This table collects calculated values for 9 crystals that contain oxygen. The properties shown are elastic constant C13, maximum zone-centre phonon frequency without LO shift, mean nearest-neighbour distance and transverse speed of sound, and every value comes from SevenNet-l3i5 calculations in SevenNet 0.13.0.

| crystal | structure | C13 (GPa) | max. phonon at Γ, no LO shift (cm⁻¹) | mean nearest-neighbour distance (Å) | transverse speed of sound (km/s) |
|---|---|---|---|---|---|
| RbO3 | I4/mcm | 9 | 1000 | 1.7905 | 1.6 |
| Sr2CaTa3O9 | P4/mmm | 100 | 645 | 2.1886 | 2.8 |
| Sr3Hf2NbO9 | P4/mmm | 86 | 701 | 2.2254 | 3.5 |
| AlGaIn2O6 | P-6m2 | 119 | 678 | 1.9839 | 3.6 |
| Ba3Zr2SnO9 | P-3m1 | 93 | 761 | 2.2845 | 3.7 |
| La3TiAl2O9 | P4/mmm | 135 | 687 | 2.0670 | 3.8 |
| Mg4ZnO5 | I4/m | 102 | 489 | 2.1197 | 4.7 |
| ScAlO3 | R32 | 117 | 670 | 1.9724 | 5.0 |
| TiSiO4 | I4_1md | 182 | 841 | 1.8027 | 5.4 |

Of all the crystals in the table, TiSiO4 has the highest transverse speed of sound, at 5.4 km/s, and RbO3 has the lowest transverse speed of sound, at 1.6 km/s. The elastic constant C13 and the transverse speed of sound tend to go together here. In most cases, a crystal whose elastic constant C13 is higher also has a transverse speed of sound that is higher, although there can be exceptions. We can see an exception when we compare AlGaIn2O6 with Mg4ZnO5. AlGaIn2O6 has the higher elastic constant C13 (119 GPa against 102 GPa), and yet its transverse speed of sound of 3.6 km/s is lower than the 4.7 km/s of Mg4ZnO5. It is instructive to compare Sr2CaTa3O9 with Mg4ZnO5. Their elastic constant C13 is almost the same (100 GPa and 102 GPa), yet the transverse speed of sound is 2.8 km/s for Sr2CaTa3O9 and 4.7 km/s for Mg4ZnO5.